### Values of electron affinity and band gap in films that contain selenium

The following table gives calculated electron affinity and band gap for 9 films that contain selenium. The calculations used WC as implemented in SIESTA 5.4.2. The calculations start from structures that had already been relaxed with PBEsol.

```
crystal            crystal structure                     film  electron affinity (eV)  band gap (eV)
PdSeS(100)                    Pca2_1                    5.8 Å                    4.73            0.7
ZnHg3Te2Se2(010)                  Cm                   10.9 Å                    4.18            0.9
GeSn2Te2Se(11-20)               P3m1                    8.5 Å                    4.01            0.6
Ga4TeSe5(010)                      –  12 Å, Te at the surface                    3.86            1.1
MgCdSeS(11-20)                   R3m                    6.2 Å                    3.58            2.4
ZnCd2SeS2(100)                  Imm2                    4.1 Å                    3.48            2.5
Y10Se2O13(100)                     –  11 Å, Se at the surface                    3.48            1.2
Cd3Te2Se(100)                   Imm2                    4.5 Å                    3.28            2.3
ZnCd2Te2Se(11-20)               P3m1                    4.4 Å                    3.17            2.3
```

On the whole, the electron affinity falls as the band gap rises, though the trend admits exceptions. ZnCd2SeS2(100) has a larger band gap than ZnCd2Te2Se(11-20) (2.5 eV against 2.3 eV), yet its electron affinity is larger, at 3.48 eV against 3.17 eV. Among the crystals listed, PdSeS(100) has the largest electron affinity, at 4.73 eV, and ZnCd2Te2Se(11-20) the smallest electron affinity, at 3.17 eV. Averaged over the 4 crystals that contain cadmium, the electron affinity is 3.38 eV, compared with 4.05 eV for the remaining entries.